Crystals of space group Imm2: calculated density and volume per atom

Using PET-OMAD-S within UPET 0.3.1, we calculated the density and volume per atom of 10 crystals of space group Imm2. The results are collected in the table. The mean atomic mass requires no calculation and is obtained from the chemical formula.

```json
[
  {"crystal": "PtRu3", "density (g/cm³)": 15.1, "volume per atom (Å³)": 13.70, "mean atomic mass (u)": 125},
  {"crystal": "SiGe5Sn4", "density (g/cm³)": 5.3, "volume per atom (Å³)": 26.98, "mean atomic mass (u)": 87},
  {"crystal": "Ge9Pb", "density (g/cm³)": 5.9, "volume per atom (Å³)": 24.39, "mean atomic mass (u)": 86},
  {"crystal": "Ag5IBrCl3", "density (g/cm³)": 6.4, "volume per atom (Å³)": 22.10, "mean atomic mass (u)": 85},
  {"crystal": "WMo3N2", "density (g/cm³)": 11.6, "volume per atom (Å³)": 11.90, "mean atomic mass (u)": 83},
  {"crystal": "Al2In3Sb3P2", "density (g/cm³)": 4.8, "volume per atom (Å³)": 28.27, "mean atomic mass (u)": 83},
  {"crystal": "Hf2VCN2", "density (g/cm³)": 11.6, "volume per atom (Å³)": 10.71, "mean atomic mass (u)": 75},
  {"crystal": "Si3Sn2", "density (g/cm³)": 4.2, "volume per atom (Å³)": 25.28, "mean atomic mass (u)": 64},
  {"crystal": "SrAl2Ga2", "density (g/cm³)": 4.5, "volume per atom (Å³)": 20.94, "mean atomic mass (u)": 56},
  {"crystal": "AlGa2In2N5", "density (g/cm³)": 6.1, "volume per atom (Å³)": 12.72, "mean atomic mass (u)": 47}
]
```

Of all entries, PtRu3 shows the highest density, 15.1 g/cm³, whereas the density of Si3Sn2, 4.2 g/cm³, is the lowest. With some exceptions, the crystals with a larger volume per atom show a lower density. This tendency is not without exceptions. Although SiGe5Sn4 has the larger volume per atom (26.98 Å³ against 20.94 Å³ for SrAl2Ga2), its density of 5.3 g/cm³ is higher than that of SrAl2Ga2, 4.5 g/cm³. The atoms of SiGe5Sn4 occupy more space than those of SrAl2Ga2, yet SiGe5Sn4 is denser. The explanation lies in the heavier atoms of SiGe5Sn4, whose mean atomic mass of 87 u exceeds the 56 u of SrAl2Ga2. Another deviation is found for Al2In3Sb3P2 relative to Si3Sn2. Despite a larger volume per atom (28.27 Å³ versus 25.28 Å³), Al2In3Sb3P2 has a density of 4.8 g/cm³, which is higher than the 4.2 g/cm³ obtained for Si3Sn2. Density depends on both mean atomic mass and volume per atom. In the case of Al2In3Sb3P2 and Si3Sn2, the larger volume per atom of Al2In3Sb3P2 is more than offset by its mean atomic mass of 83 u, compared with 64 u for Si3Sn2, so that Al2In3Sb3P2 is the denser of the two. Crystals that contain aluminium, 3 in number, show a mean density of 5.1 g/cm³, whereas the others show a mean of 8.6 g/cm³.